## Crystals that contain oxygen: band gap and mean nearest-neighbour distance

Set: 11 crystals that contain oxygen. Quantities: band gap and mean nearest-neighbour distance. Source: PBEsol calculations in Quantum ESPRESSO 7.5.

```
crystal,band gap (eV),mean nearest-neighbour distance (Å)
ZrGeO3 (Pnma),2.08,2.09
La3Al2FeO9 (P4/mmm),0.00,2.04
Ba4SO3 (Pm-3m),1.82,2.89
NaV4SbO12 (P-1),1.40,1.77
Ba2ZrO4 (I4/mmm),3.03,2.25
Al2O3 (C2/c),4.57,1.79
Hf3SiO8 (Immm),2.76,1.91
La2Cu2PbO6 (I4/mmm),0.00,2.12
Au2GeCO (Amm2),0.00,2.01
TiCrO3 (R3c),0.00,1.96
Y2O3 (Pccn),3.12,2.20
```

Plotted against the band gap, the mean nearest-neighbour distance shows no clear pattern.

Some of these crystals exist only on paper. Whether all of them can be made is not shown by calculations like these.